For 13 crystals of space group P3m1 that contain selenium, the density and lattice parameter a were calculated with rev-vdW-DF2 in Quantum ESPRESSO 7.5. The values are collected in the following table. The mean atomic mass requires no calculation, since it is determined by the formula alone.

| crystal | density (g/cm³) | a (Å) | mean atomic mass (u) |
|---|---|---|---|
| WMo3Te2Se6 | 7.6 | 3.361 | 100 |
| W4Te5Se3 | 9.4 | 3.454 | 134 |
| Ta3WTe2Se6 | 8.8 | 3.466 | 121 |
| AlAuBi2Se5 | 7.7 | 4.033 | 115 |
| Nb2W2Te3Se5 | 8.0 | 3.468 | 111 |
| TaWMo2Se8 | 7.8 | 3.339 | 99 |
| Re4Te5SeS2 | 9.6 | 3.341 | 127 |
| WTeSe | 9.4 | 3.405 | 130 |
| Ge2SbAsSe5 | 5.7 | 3.953 | 82 |
| GeBiSb3Se7 | 6.2 | 4.071 | 100 |
| Al2Ga2Se3S | 4.0 | 3.731 | 58 |
| Ti2Mo2Te7Se | 6.8 | 3.608 | 105 |
| ReMoSn2Se8 | 7.0 | 3.562 | 96 |

Crystals with a larger lattice parameter a tend to have a lower density. The comparison of W4Te5Se3 with TaWMo2Se8 departs from the trend: the lattice parameter a is 3.454 Å for W4Te5Se3 and 3.339 Å for TaWMo2Se8, but the density is 9.4 g/cm³ and 7.8 g/cm³, so W4Te5Se3 has the higher value. With 4.071 Å, the lattice parameter a of GeBiSb3Se7 is the largest in the table. That of TaWMo2Se8, 3.339 Å, is the smallest.